# Computed mean nearest-neighbour distances in crystals that contain germanium

For 15 crystals that contain germanium, the mean nearest-neighbour distances were calculated with MACE-MPA-0, using MACE. The values are collected below. The mean atomic mass is read off the formula, so it does not depend on the calculations. Not all of these crystals are necessarily possible to make. The calculations do not settle that, and some exist only on paper.

```
crystal       structure  mean atomic mass (u)  mean nearest-neighbour distance (Å)
Ge4Bi3SbTe10         Pm                   129                               2.8697
NiPtSiGe         Pmc2_1                    89                               2.3946
LaSiGe            I-4m2                    80                               2.7081
CoGe              P-3m1                    66                               2.5322
Si3Ge4Sn             Pm                    62                               2.4379
CaNi2Ge2         I4/mmm                    61                               2.5237
HfGeO3             P4mm                    60                               2.0772
AlNi6Ge          P4/mmm                    56                               2.5223
V6GaGe             Pm-3                    56                               2.4070
Zr3Ge3N8           Imm2                    43                               1.9768
GeC                R-3m                    42                               1.7979
ZrSi2GeSn2N8         Pm                    41                               1.8553
In2SiGeO7          C2/m                    40                               1.7808
Cu4SiGeO8           I-4                    34                               1.7824
Mg2SiGeN4            Pc                    26                               1.8729
```

- The largest mean nearest-neighbour distance in the set belongs to Ge4Bi3SbTe10 at 2.8697 Å, the smallest to In2SiGeO7 at 1.7808 Å.
- On the whole, the mean atomic mass rises with the mean nearest-neighbour distance: where the mean nearest-neighbour distance is larger, the mean atomic mass tends to be higher too.
- This does not hold for CaNi2Ge2 against NiPtSiGe. With 2.5237 Å its mean nearest-neighbour distance is larger than the 2.3946 Å of NiPtSiGe, but its mean atomic mass is lower: 61 u compared with 89 u.